The following table summarizes the formation energy, maximum atomic spin moment and volume per atom of 12 crystals that contain chromium, as calculated with VASP at the PBE+U level. No calculation is involved in the mean atomic mass, which is fixed by the formula of each compound.

```
crystal             formation energy (eV/atom)  max. spin moment of an atom (μB)  volume per atom (Å³)  mean atomic mass (u)
SrCrCoF7 (C2)                            -3.18                              2.91                 13.18                    33
CaYCr2O6 (Pmn2_1)                        -2.91                              2.61                 11.15                    33
Cr2Al4O9 (Pbam)                          -2.88                              3.04                 11.01                    24
V3CrO4F4 (Ama2)                          -2.80                              3.02                 11.49                    29
BaYCr3O7 (Cmm2)                          -2.54                              2.96                 14.71                    41
NaLiCr2O4 (P2)                           -2.31                              2.93                 10.05                    25
Li3Cr2O5 (Cm)                            -2.27                              2.89                  8.82                    20
KCr8O13 (R-3)                            -2.23                              2.90                 11.29                    30
NaCr8O13 (R-3)                           -2.21                              2.91                 11.17                    29
MnCr4O10 (C2/m)                          -1.85                              3.52                 13.32                    28
RbK2CrO3 (C2/m)                          -1.73                              2.82                 19.83                    38
LiCrPt2O4 (P4/nmm)                       -1.35                              3.50                 12.79                    64
```

A higher mean atomic mass is generally accompanied by a larger volume per atom, although the trend is not strict. A deviation is observed for CaYCr2O6 compared with MnCr4O10. Its mean atomic mass is higher (33 u against 28 u), but its volume per atom (11.15 Å³) is smaller than that of MnCr4O10 (13.32 Å³).